This table gives band gaps for 9 crystals of space group P-42_1m that contain oxygen. Calculations done in VASP 6.6.1 at the PBE level. Before these runs, all structures were relaxed with PBEsol. Mean atomic mass is not a calculated result. It follows from the formula.

```
crystal   mean atomic mass (u)  band gap (eV)
HfVO4                     48.9          0.000
GeSnO4                    42.6          1.037
TiGeO4                    30.7          1.507
SnSiO4                    35.1          2.080
HfTiO4                    48.4          2.326
MgTaNbO6                  43.8          2.427
HfGeO4                    52.5          2.500
HfSnO4                    60.2          2.649
SiGeO4                    27.5          2.877
```

SiGeO4 has the largest band gap in the table, 2.877 eV. HfVO4 has the smallest, 0.000 eV. In this table, mean atomic mass does not track band gap in any visible way.